Crystals of space group I4/mcm: densities

For 17 crystals of space group I4/mcm I computed the densities using PET-OMAD-S as implemented in UPET. The values are collected below. The mean atomic mass is determined by the formula and is not a computed result.

| crystal | density (g/cm³) | mean atomic mass (u) |
|---|---|---|
| LaAlO3 | 6.473 | 42.8 |
| K4PbTe3 | 4.374 | 93.3 |
| Mn2P | 7.444 | 46.9 |
| InTe | 6.585 | 121.2 |
| ZnPbSe2 | 7.857 | 107.6 |
| ZnAl2 | 4.100 | 39.8 |
| KAuF4 | 5.010 | 52.0 |
| CaTiO3 | 4.090 | 27.2 |
| SrBiNO2 | 7.690 | 68.5 |
| ScAlO3 | 4.264 | 24.0 |
| PdSi | 5.808 | 67.3 |
| Ti5SiB2 | 4.584 | 36.1 |
| Hf2Si | 11.696 | 128.4 |
| TlS | 7.795 | 118.2 |
| CsHF2 | 3.981 | 43.0 |
| Nb5Si3 | 7.192 | 68.6 |
| InS | 5.077 | 73.4 |

Where the mean atomic mass is higher, the density tends to be higher too, with some exceptions. Compare K4PbTe3 with Mn2P: the first has the higher mean atomic mass (93.3 u against 46.9 u) and still the lower density (4.374 g/cm³ against 7.444 g/cm³). K4PbTe3 has the heavier atoms of the two and is still less dense than Mn2P. The reason is that its atoms take up more room: 35.4 Å³ per atom against 10.5 Å³. I see the same kind of exception for InTe and SrBiNO2. With 121.2 u, InTe has a higher mean atomic mass than SrBiNO2 with 68.5 u, but its density of 6.585 g/cm³ is lower than the 7.690 g/cm³ of SrBiNO2. The lower density of InTe compared with SrBiNO2 is explained by the room its atoms take up, 30.6 Å³ per atom against 14.8 Å³. That more than makes up for their greater mass. Hf2Si has the highest density in the table, 11.696 g/cm³, and CsHF2 the lowest, 3.981 g/cm³.